Here are band gaps for 14 crystals that contain scandium. The calculations used WC and were carried out in GPAW. The crystal structures were relaxed with r2SCAN before these calculations. The mean atomic mass is not a result of the calculations. It follows from the formula.

| crystal | structure | mean atomic mass (u) | band gap (eV) |
|---|---|---|---|
| Na2ScPCO7 | P2_1/m | 20.49 | 4.422 |
| Sc3Al3Ga2N8 | Pm | 29.21 | 2.781 |
| Na3ScI4F2 | I4/mmm | 65.95 | 2.583 |
| YScC3N6 | Cm | 23.09 | 1.982 |
| ScGe3H3O6 | R3m | 27.84 | 1.892 |
| ScAl2GaS6 | R3 | 36.10 | 1.397 |
| Sc3In2N5 | C2/m | 43.45 | 1.354 |
| Sc2AlIn3N6 | Amm2 | 45.45 | 1.161 |
| ScOs2 | P6_3/mmc | 141.81 | 0.000 |
| ScGeBiTe4 | I-4m2 | 119.57 | 0.000 |
| ScAl2GaP4 | P4/mmm | 36.57 | 0.000 |
| Sc5Pb3 | P6_3/mcm | 105.80 | 0.000 |
| LuScOs4 | P6_3mc | 163.47 | 0.000 |
| ScNi5 | P6/mmm | 56.40 | 0.000 |

The band gaps mostly run against the mean atomic masses. A crystal with a higher mean atomic mass usually has a smaller band gap. Compare Na3ScI4F2 with ScAl2GaP4. The mean atomic mass of Na3ScI4F2, 65.95 u, is higher than the 36.57 u of ScAl2GaP4. The band gap of Na3ScI4F2, 2.583 eV, is larger than the 0.000 eV of ScAl2GaP4. This goes against the tendency.